The table lists the minimum direct gaps of 11 crystals that contain antimony, which we calculate with HSEsol in VASP. Before these calculations, we relax the crystal structures with PBEsol. The column for mean atomic mass follows directly from each formula and involves no calculation of the crystal.

\begin{tabular}{lrrr}
\hline
crystal & structure & mean atomic mass (u) & minimum direct gap (eV) \\
\hline
Ca4SbPO & I4mm & 47.01 & 2.0 \\
Ta2SbAsO8 & P1 & 57.21 & 3.6 \\
Nb2SbAsO8 & P1 & 42.54 & 3.0 \\
K2NbSbO6 & P4/mmm & 38.89 & 2.8 \\
AlGaSbAs & P3m1 & 73.35 & 0.3 \\
IrSbSe & Pca2\_1 & 130.98 & 1.9 \\
V2SbAsO8 & P1 & 35.55 & 2.3 \\
CoSbS & P2\_13 & 70.92 & 1.5 \\
AlIn2Sb2As & P3m1 & 95.84 & 0.2 \\
NaLi2Sb & Heusler & 39.66 & 2.5 \\
Li2NbSbO6 & P4/mmm & 32.45 & 3.5 \\
\hline
\end{tabular}

The minimum direct gap reaches its maximum for Ta2SbAsO8 (3.6 eV) and its minimum for AlIn2Sb2As (0.2 eV). Crystals with a higher mean atomic mass mostly have a smaller minimum direct gap.

Ta2SbAsO8 and V2SbAsO8 run against this tendency: Ta2SbAsO8 has the higher mean atomic mass of the two (57.21 u against 35.55 u), yet its minimum direct gap, 3.6 eV, is larger than that of V2SbAsO8, 2.3 eV. Replacing the element by the next one down its group, as in V2SbAsO8 2.3 eV, Nb2SbAsO8 3.0 eV, Ta2SbAsO8 3.6 eV, increases the minimum direct gap each time.